The table below lists the change in volume per atom, distance to the site's neighbours and maximum gap near the Fermi level of 9 point defects in crystals that contain tin, all calculated with LDA in VASP 6.6.1.

```
crystal     crystal structure                                            defect  change in volume (%)  mean distance to neighbours (Å)  max. gap near the Fermi level (eV)
Hf2AgIrSn2                R3m                         V-doped, cell of 24 atoms                -0.892                             2.66                               0.266
HfNiSn           half-Heusler                        In-doped, cell of 24 atoms                 0.316                             2.61                               0.380
HfPtSn2S8                P3m1                        Se-doped, cell of 36 atoms                 0.633                             2.66                               0.476
Ge3Sn3N8                   Pm                        In-doped, cell of 28 atoms                 0.677                             2.06                               1.059
Si3SnO8                  C2/m                        Al-doped, cell of 36 atoms                 1.165                             1.89                               3.632
SnSiO4                   Cmmm                        Sb-doped, cell of 24 atoms                 1.801                             2.07                               1.409
Sn2SeS3                  P3m1  8.33% Br, −1% biaxial strain in the (0001) plane                 2.172                             2.83                               0.512
Sn4Se3S5                  R3m                                            20% Br                 2.432                             2.88                               0.388
Si2GeSn3N8                 Pm                        Sb-doped, cell of 28 atoms                 4.054                             2.01                               0.821
```

No crystal in the table exceeds the maximum gap near the Fermi level of Al-doped Si3SnO8, at 3.632 eV, and none falls below that of V-doped Hf2AgIrSn2, at 0.266 eV. A larger maximum gap near the Fermi level mostly comes with a smaller distance to the site's neighbours. Compare Sn2SeS3 with 8.33% Br with In-doped HfNiSn. Sn2SeS3 with 8.33% Br has a larger maximum gap near the Fermi level, 0.512 eV against 0.380 eV, and still its distance to the site's neighbours, at 2.83 Å, is larger than that of In-doped HfNiSn, at 2.61 Å. Split the table in two. The 3 crystals that contain silicon average 1.954 eV in maximum gap near the Fermi level, the others 0.513 eV.